Using tblite, GFN1-xTB calculations were carried out for 8 crystals of space group I4_1/amd. The table holds their calculated mean nearest-neighbour distance and density. Unlike the other columns, the mean atomic mass came from the formula rather than from the calculations.

| crystal | mean nearest-neighbour distance (Å) | mean atomic mass (u) | density (g/cm³) |
|---|---|---|---|
| Bi2Se | 2.896 | 165.64 | 9.092 |
| Ge2Sn | 2.533 | 87.99 | 5.463 |
| ZrSe2 | 2.621 | 83.06 | 5.316 |
| Si2Sn | 2.461 | 58.29 | 3.870 |
| ZrS2 | 2.507 | 51.78 | 3.587 |
| RuO2 | 1.975 | 44.36 | 6.046 |
| Ti2N | 2.080 | 36.58 | 4.966 |
| Ti2C | 2.107 | 35.91 | 4.674 |

The mean nearest-neighbour distance was largest for Bi2Se, with 2.896 Å, and smallest for RuO2, with 1.975 Å. Crystals with a larger mean nearest-neighbour distance mostly had a higher mean atomic mass as well. Ti2C and RuO2 went against this tendency. Ti2C had the larger mean nearest-neighbour distance (2.107 Å against 1.975 Å), yet its mean atomic mass (35.91 u) was lower than that of RuO2 (44.36 u).